Computed surface energy and work function for films with (110) faces that contain platinum

This table collects PBE results for the surface energy and work function of 10 films with (110) faces that contain platinum. I performed the calculations with GPAW.

| crystal | crystal structure | film | surface energy (J/m²) | work function (eV) |
|---|---|---|---|---|
| PtF4(110) | Fdd2 | 13.5 Å | 0.619 | 8.3 |
| AlPt(110) | CsCl type | 10.9 Å | 0.987 | 4.8 |
| YPtBi(110) | half-Heusler | 7.2 Å | 1.006 | 3.7 |
| Y2ZnPt(110) | P4/mmm | 10.1 Å | 1.043 | 3.4 |
| Al2NiPt(110) | Pmmm | 8.5 Å | 1.245 | 4.8 |
| Pd3Pt2(110) | Immm | 9.1 Å | 1.400 | 5.4 |
| Ti2ZnPt(110) | P4mm | 9.1 Å | 1.492 | 4.3 |
| ZnPt(110) | P4/mmm | 10.2 Å | 1.542 | 4.6 |
| CuPt(110) | P4/mmm | 9.8 Å | 1.704 | 5.2 |
| TiPtSi(110) | half-Heusler | 6.3 Å | 2.064 | 4.1 |

PtF4(110) shows the largest work function in the table, 8.3 eV, while Y2ZnPt(110) shows the smallest, 3.4 eV. Sorting the crystals by surface energy reveals no clear pattern in the work function.